**Shear modulus, Debye temperature and maximum zone-centre phonon frequency without LO shift of crystals of space group R-3m**

For 6 crystals of space group R-3m, the table gives the shear modulus, Debye temperature and maximum zone-centre phonon frequency without LO shift as calculated in MACE at the MACE-MPA-0 level.

| crystal | shear modulus (GPa) | elastic Debye temperature (K) | max. phonon at Γ, no LO shift (cm⁻¹) |
|---|---|---|---|
| Ti4VN5 | 143.2 | 797 | 548.8 |
| Zr5As3C2 | 85.7 | 455 | 504.8 |
| KGaO2 | 54.9 | 490 | 526.2 |
| Hf4WSi5 | 45.8 | 279 | 325.2 |
| Li3NbGa3O8 | 45.4 | 469 | 599.4 |
| CaLi4HgSn2 | 18.3 | 229 | 317.7 |

The shear modulus is highest for Ti4VN5, at 143.2 GPa, and lowest for CaLi4HgSn2, at 18.3 GPa. There is a tendency for the Debye temperature to be higher when the shear modulus is higher. The tendency does not hold for Zr5As3C2 and KGaO2. Although Zr5As3C2 has a higher shear modulus (85.7 GPa against 54.9 GPa), its Debye temperature of 455 K is lower than the 490 K of KGaO2.